Computed surface energy, mean nearest-neighbour distance, density of states near the Fermi level and work function for a set of films that contain tungsten

The table below collects the calculated surface energy, mean nearest-neighbour distance, density of states near the Fermi level and work function of 12 films that contain tungsten, obtained with r2SCAN in the unnamed code.

```
crystal          crystal structure    film  surface energy (J/m²)  mean nearest-neighbour distance (Å)  DOS within 0.2 eV of the Fermi level (states/eV per atom)  work function (eV)
TaW6(010)                     Fmmm  11.2 Å                    3.4                               2.7092                                                      0.618                 4.8
TiW2(010)                     Cmmm   6.7 Å                    2.9                               2.6918                                                      1.093                 4.7
W2Mo(10-10)              CdI2 type  15.4 Å                    3.6                               2.6456                                                      0.544                 4.3
W4Mo(0001)                    R-3m  13.6 Å                    3.8                               2.6377                                                      0.538                 4.3
WMo8(101)                   I4/mmm   8.9 Å                    3.5                               2.6137                                                      0.818                 3.8
NbW2Mo3(100)                  C2/m   4.7 Å                    4.1                               2.6020                                                      1.181                 4.0
WMo5(100)                     P2/m   8.1 Å                    3.3                               2.5729                                                      0.735                 4.1
W5Mo2(100)                    Fmmm   4.7 Å                    4.0                               2.5447                                                      0.825                 4.2
WMoSi4(100)                   Cmmm   9.1 Å                    2.4                               2.5276                                                      0.402                 4.2
W2MoSi5Ge(010)                  Cm   9.1 Å                    2.3                               2.5264                                                      0.471                 4.3
V3Al2WC2(11-20)               P3m1   7.3 Å                    2.9                               2.1408                                                      0.534                 3.9
NbWO4(100)                    Cmmm  14.0 Å                    1.5                               1.9636                                                      0.496                 4.9
```

A higher density of states near the Fermi level is, for the most part, accompanied by a higher surface energy. An exception appears with TiW2(010) and W4Mo(0001). Although TiW2(010) has the higher density of states near the Fermi level (1.093 states/eV per atom against 0.538 states/eV per atom), its surface energy of 2.9 J/m² is lower than the 3.8 J/m² of W4Mo(0001). Of the crystals listed, NbW2Mo3(100) has the highest density of states near the Fermi level, 1.181 states/eV per atom, and WMoSi4(100) the lowest, 0.402 states/eV per atom.